Results for crystals of three elements: volume per atom and Young's modulus

For 12 crystals of three elements, the table reports the volume per atom and Young's modulus as calculated with PBE in the unnamed plane-wave code.

| crystal | volume per atom (Å³) | Young's modulus (GPa) |
|---|---|---|
| Hg6TeSe5 (P3m1) | 31.71 | 35 |
| La4Mg3Zn (Im-3m) | 29.95 | 54 |
| ZnCd3S4 (Pmm2) | 24.43 | 54 |
| Eu2TeS (P4/mmm) | 30.37 | 70 |
| In6AsP5 (C222) | 26.95 | 77 |
| LiMgP (P-62m) | 15.90 | 105 |
| Mn7FeNi8 (Fmmm) | 12.34 | 125 |
| SiCO4 (C222_1) | 10.56 | 139 |
| Ga2CdO4 (spinel) | 11.89 | 146 |
| TiNb3O8 (Cmmm) | 11.67 | 253 |
| TiAlIr2 (P4/mmm) | 14.54 | 276 |
| TiTaN2 (I4_1/amd) | 10.21 | 415 |

Of all entries, Hg6TeSe5 has the largest volume per atom (31.71 Å³) and TiTaN2 the smallest volume per atom (10.21 Å³). Crystals with a higher Young's modulus tend to have a smaller volume per atom, though not in every case. Against the trend, the volume per atom of TiAlIr2 is larger than that of SiCO4, 14.54 Å³ against 10.56 Å³, although its Young's modulus is higher, 276 GPa against 139 GPa. The mean volume per atom is 11.37 Å³ for the 3 crystals that contain oxygen and 21.82 Å³ for all other entries.